A table of effective hole mass and band gap for crystals that contain scandium

The table below collects the effective hole mass and band gap of 12 crystals that contain scandium, all of them calculated with PBEsol in SIESTA 5.4.2. It should be said that the structures were not relaxed in these calculations but had been relaxed beforehand with PBE.

```
crystal            hole mass (mₑ)  band gap (eV)
ScAlO3 (R3c)                1.112           4.64
LuScSi2O7 (C2)              2.946           4.53
ScAlO3 (C2/m)               2.215           3.94
LaScAl2O6 (P-3m1)           1.647           3.37
CaYScO4 (I4mm)              1.341           3.36
ScAl2InO6 (R3)              1.706           3.32
Sc2ZnO4 (spinel)            0.949           3.00
ScGa5N6 (P3m1)              0.527           1.88
ScAl2BP4 (P3m1)             0.495           0.78
YScAlN3 (Imm2)              0.376           0.47
Sc2AlN3 (C2/c)              0.400           0.46
Sc2AlN3 (C2/m)              0.439           0.41
```

Of the crystals listed, ScAlO3 (R3c) has the largest band gap, 4.64 eV, and Sc2AlN3 (C2/m) the smallest, at 0.41 eV. The effective hole mass broadly follows the band gap, so that crystals whose band gap is larger tend to have an effective hole mass that is larger too. Compare ScAlO3 (R3c) and ScAl2InO6. Although the band gap of ScAlO3 (R3c) is larger (4.64 eV against 3.32 eV), its effective hole mass (1.112 mₑ) is smaller than the 1.706 mₑ of ScAl2InO6. YScAlN3 and Sc2AlN3 (C2/m) form another such case. The band gap of YScAlN3 (0.47 eV) is larger than that of Sc2AlN3 (C2/m) (0.41 eV), and still the effective hole mass of YScAlN3 is smaller, at 0.376 mₑ compared with 0.439 mₑ. A mean band gap of 3.74 eV is found for the 7 crystals that contain oxygen, and of 0.80 eV for the rest.

It is well established that PBEsol tends to give band gaps smaller than those found by measurement.